Below are 17 crystals of space group R-3m that contain selenium. Their minimum optical phonon frequency, elastic constant C13 and elastic constant C12 come from PET-MAD-S 1.6 calculations run in UPET. Mean atomic masses are given for comparison. They follow from the formula and are not an output of the calculations.

```
crystal     min. optical phonon at Γ (cm⁻¹)  C13 (GPa)  mean atomic mass (u)  C12 (GPa)
RbTe2Se6                              -59.2       15.7                 90.50         19
Cd2SeS                                 56.9       51.6                 83.96         51
Zr2SeC                                157.0       79.8                 68.36         74
ZnSnSe2                               -62.3       45.0                 85.51         52
Mg3ZnSe4                               46.7       37.8                 56.77         46
KTe2Se6                               -58.5       14.4                 85.35         22
Sc4Te2Se                               64.4       55.3                 73.43         35
ZnPbSe2                               -29.9       43.5                107.63         54
Hg2SeS                               -122.4       50.3                128.05         55
Ge2Sn2Se3S                           -101.6       43.1                 81.46         29
LuYSe2F2                               45.3       31.8                 76.64         45
CdPbSe2                                56.1       42.6                119.39         44
LiSbSe2                               -26.6       21.1                 71.66         23
Pb5SeS4                                29.8       44.0                124.32         32
AgAu3Se2                               20.9       78.6                142.79         88
Pb2SeS                                 45.6       42.0                131.36         30
Bi4TeSe3                               36.7       47.4                150.05         61
```

The elastic constant C13 ranges from 14.4 GPa for KTe2Se6 up to 79.8 GPa for Zr2SeC. Crystals with a higher elastic constant C13 mostly have a higher elastic constant C12 as well, though not in every case. Sc4Te2Se and ZnPbSe2 go the other way. Although the elastic constant C13 of Sc4Te2Se is higher (55.3 GPa versus 43.5 GPa), its elastic constant C12 of 35 GPa is lower than the 54 GPa found for ZnPbSe2. Negative entries in the phonon table are the usual way of writing imaginary frequencies. An imaginary frequency means the structure, as given, is not stable.